Density of states near the Fermi level, work function, mean nearest-neighbour distance and surface energy for a set of films with (10-11) faces

PBEsol calculations in VASP 6.6.1 give the density of states near the Fermi level, work function, mean nearest-neighbour distance and surface energy of the 8 films with (10-11) faces listed here.

| crystal | crystal structure | film | DOS within 0.2 eV of the Fermi level (states/eV per atom) | work function (eV) | mean nearest-neighbour distance (Å) | surface energy (J/m²) |
|---|---|---|---|---|---|---|
| Mo2N(10-11) | R-3m | 4.9 Å | 0.666 | 4.282 | 2.05 | 2.423 |
| NiCu4(10-11) | R-3m | 6.5 Å | 0.596 | 4.684 | 2.43 | 2.047 |
| Y(10-11) | hcp | 10.9 Å | 2.135 | 3.200 | 3.38 | 1.083 |
| Co6Ir(10-11) | R-3 | 8.3 Å | 1.344 | 4.464 | 2.38 | 2.892 |
| CaSi2(10-11) | R-3m | 12.9 Å | 0.414 | 3.935 | 2.58 | 1.031 |
| MgAl2(10-11) | P-3m1 | 5.1 Å | 0.422 | 3.998 | 2.74 | 0.794 |
| Al3Ni2(10-11) | R-3m | 9.5 Å | 0.581 | 4.360 | 2.39 | 1.601 |
| Ag(10-11) | R-3m | 9.8 Å | 0.281 | 4.530 | 2.83 | 1.038 |

Density of states near the Fermi level and surface energy tend to rise together, with a higher density of states near the Fermi level mostly paired with a higher surface energy. Exceptions exist. For Y(10-11), the density of states near the Fermi level is 2.135 states/eV per atom and the surface energy 1.083 J/m², for Mo2N(10-11) they are 0.666 states/eV per atom and 2.423 J/m², so the density of states near the Fermi level of Y(10-11) is higher while its surface energy is lower. MgAl2(10-11) and Ag(10-11) also run against the tendency, since the density of states near the Fermi level is higher for MgAl2(10-11) (0.422 states/eV per atom against 0.281 states/eV per atom) but the surface energy of MgAl2(10-11) (0.794 J/m²) is lower than that of Ag(10-11) (1.038 J/m²). Of all entries, Y(10-11) has the highest density of states near the Fermi level (2.135 states/eV per atom) and Ag(10-11) the lowest (0.281 states/eV per atom).